## Point defects in crystals that contain arsenic, calculated distance to the site's neighbours and change in volume per atom

Using the unnamed code with r2SCAN, we computed the distance to the site's neighbours and change in volume per atom of 8 point defects in crystals that contain arsenic. The table gives the values.

| crystal | crystal structure | defect | mean distance to neighbours (Å) | change in volume (%) |
|---|---|---|---|---|
| GaAs | wurtzite | Ni-doped, cell of 36 atoms | 2.333 | -1.0 |
| Al2AsP | P3m1 | Ge-doped, cell of 48 atoms | 2.476 | 0.3 |
| AlGa5SbAs5 | P3m1 | 20% Ge | 2.485 | 0.2 |
| SrPdAs | P6_3/mmc | Ag-doped, cell of 24 atoms | 2.546 | 0.7 |
| CdSnAs2 | I-42d | Ag-doped, cell of 32 atoms | 2.582 | -1.0 |
| Al2SbAs | Cm | 8.33% Ge | 2.663 | 0.6 |
| Al2Ga4SbAs5 | Pm | Te-doped, cell of 48 atoms | 2.699 | 0.8 |
| Al5GaAs2P4 | Cm | Te-doped, cell of 36 atoms | 2.802 | 2.4 |

The 5 crystals that contain aluminium had a mean change in volume per atom of 0.9 %, the others one of -0.4 %. Crystals with a larger change in volume per atom mostly had a larger distance to the site's neighbours as well, though not in every case. An exception to this was found in Ge-doped Al2AsP compared with Ag-doped CdSnAs2: 0.3 % against -1.0 % for the change in volume per atom, which is larger for Ge-doped Al2AsP, but 2.476 Å against 2.582 Å for the distance to the site's neighbours, which is smaller for Ge-doped Al2AsP.